**Computed surface energy and mean nearest-neighbour distance of films with (110) faces that contain selenium**

Here are surface energy and mean nearest-neighbour distance for 6 films with (110) faces that contain selenium. The calculations used MACE-MPA-0+D3(BJ) and were carried out in MACE 0.3.16.

```
crystal           crystal structure    film  surface energy (J/m²)  mean nearest-neighbour distance (Å)
Cs2Pt3Se2S2(110)               Fmm2   8.4 Å                    1.0                               2.6196
MgSe(110)               zinc blende  10.5 Å                    0.7                               2.5283
ZnSe(110)               zinc blende   8.1 Å                    0.6                               2.4168
ZnSe2(110)                     Pa-3   4.4 Å                    0.5                               2.4335
CdSe(110)               zinc blende  11.0 Å                    0.4                               2.6275
Cd3Se2S(110)                 Cmc2_1  12.7 Å                    0.4                               2.5722
```

The surface energy does not follow the mean nearest-neighbour distance in any clear way here. Compare Cs2Pt3Se2S2(110) with CdSe(110). Their mean nearest-neighbour distances nearly match, at 2.6196 Å and 2.6275 Å. Their surface energies do not, at 1.0 J/m² and 0.4 J/m².